This table covers 8 point defects in crystals that contain hafnium. It gives their density of states near the Fermi level, change in volume per atom and distance to the site's neighbours, calculated with HISS. The program was the unnamed code.

```
crystal    crystal structure                      defect  DOS within 0.4 eV of the Fermi level (states/eV per atom)  change in volume (%)  mean distance to neighbours (Å)
HfB2                  P6/mmm  Mo-doped, cell of 24 atoms                                                      0.118                -1.781                             2.47
HfC                rock salt  Bi-doped, cell of 32 atoms                                                      0.131                 1.182                             2.38
HfN                rock salt                    6.25% Cd                                                      0.231                 0.923                             2.32
HfNi2Si2              I4/mmm  As-doped, cell of 45 atoms                                                      0.290                 0.429                             2.30
Hf2Ge                 I4/mcm  In-doped, cell of 24 atoms                                                      0.312                 2.039                             2.86
ZrHf2C2                 R-3m  Nb-doped, cell of 35 atoms                                                      0.379                -1.110                             2.32
Hf4Co7Ge6              Im-3m                    14.3% Ni                                                      0.388                 1.073                             2.51
Hf3Si2                P4/mbm                    8.33% Nb                                                      0.427                -1.458                             2.71
```

The change in volume per atom ranges from -1.781 % for Mo-doped HfB2 to 2.039 % for In-doped Hf2Ge. The distance to the site's neighbours does not predict the change in volume per atom here. No clear tendency is visible. A close distance to the site's neighbours does not imply a close change in volume per atom. For As-doped HfNi2Si2 the values are 2.30 Å and 0.429 %. For Nb-doped ZrHf2C2 they are 2.32 Å and -1.110 %.